## Density and volume per atom of crystals that contain silicon

This table gives density and volume per atom for 16 crystals that contain silicon. The values are not measured. They were calculated with PBEsol, using GPAW 26.7.0. The column with the mean atomic mass was not calculated. It is obtained from the formula of each crystal.

```
crystal            mean atomic mass (u)  density (g/cm³)  volume per atom (Å³)
Ti6TaNbSi8 (Cmmm)                 49.11              5.6                  14.5
SiGe4 (C2/m)                      63.72              4.7                  22.3
Ti3MoSi8 (C222)                   38.69              4.7                  13.7
LuAuSi (P-6m2)                   133.34             11.9                  18.6
Si3N4 (P31c)                      20.04              3.1                  10.6
Co2NiRu2Si10 (Cm)                 43.97              5.4                  13.5
TiPdSi2 (Pmn2_1)                  52.61              6.2                  14.2
HfW3Si4 (Pmm2)                   105.29             11.5                  15.2
Fe3Co3Si2 (R3m)                   50.06              7.7                  10.8
Si3Ge5Sn2 (Imm2)                  68.48              4.7                  23.9
ZnSiP2 (R3m)                      38.85              3.4                  18.9
Si2Ge7Sn (Imm2)                   68.33              4.9                  23.4
Si2C (Fd-3m)                      22.73              3.4                  11.0
Pd2Si (Pnma)                      80.31              9.5                  14.0
HfTiSi2 (P2_1/c)                  70.63              7.5                  15.7
SiGe5N8 (I-4)                     35.95              5.4                  11.1
```

Crystals with a higher mean atomic mass mostly have a higher density as well. This is a tendency, not a strict rule. Compare Si3Ge5Sn2 and Ti6TaNbSi8. Si3Ge5Sn2 has the higher mean atomic mass, 68.48 u against 49.11 u. Its density, however, is lower: 4.7 g/cm³ against 5.6 g/cm³. At first it may seem odd that Si3Ge5Sn2 has the heavier atoms but the lower density. Density, however, is the mean atomic mass divided by the volume per atom. The volume per atom of Si3Ge5Sn2 is 23.9 Å³, against 14.5 Å³ for Ti6TaNbSi8, and this difference in volume is large enough to decide the comparison. Likewise, SiGe4 does not follow the tendency when set against Co2NiRu2Si10. With 63.72 u, SiGe4 has the higher mean atomic mass, while Co2NiRu2Si10 has 43.97 u. The density of SiGe4, however, is lower: 4.7 g/cm³, where Co2NiRu2Si10 has 5.4 g/cm³. Compare the two quantities that make up density. The mean atomic mass is larger for SiGe4, which on its own would raise its density. The volume per atom, 22.3 Å³ for SiGe4 against 13.5 Å³ for Co2NiRu2Si10, is also larger, and this effect is stronger. That is why SiGe4 is the less dense of the two. LuAuSi has the highest density, 11.9 g/cm³. Si3N4 has the lowest, 3.1 g/cm³.